**Sheets that contain zirconium, calculated mean nearest-neighbour distance and band gap**

Calculated values of mean nearest-neighbour distance and band gap for 14 sheets that contain zirconium follow. Method: GFN1-xTB. Program: tblite.

| crystal | mean nearest-neighbour distance (Å) | band gap (eV) |
|---|---|---|
| ZrTiSe4 | 2.57 | 0.000 |
| ZrPt2Se2S4 | 2.49 | 0.954 |
| Zr2TiSe6 | 2.59 | 0.000 |
| ZrW2MoSe4S4 | 2.48 | 0.194 |
| Zr3TiSe4S4 | 2.51 | 0.378 |
| Zr2TaNbSe4S4 | 2.46 | 0.000 |
| Zr3PtSe8 | 2.64 | 0.253 |
| ZrTiWS6 | 2.42 | 0.000 |
| Zr2W2TeSeS6 | 2.49 | 0.155 |
| ZrPt3Se8 | 2.57 | 0.561 |
| Zr3TiSe8 | 2.60 | 0.000 |
| Zr3Se2S4 | 2.56 | 0.941 |
| Zr3PtSeS7 | 2.50 | 0.603 |
| ZrNbWS6 | 2.44 | 0.000 |

Knowing the band gap says little here about the mean nearest-neighbour distance. Of these crystals, Zr3PtSe8 has the largest mean nearest-neighbour distance, at 2.64 Å, and ZrTiWS6 the smallest mean nearest-neighbour distance, at 2.42 Å.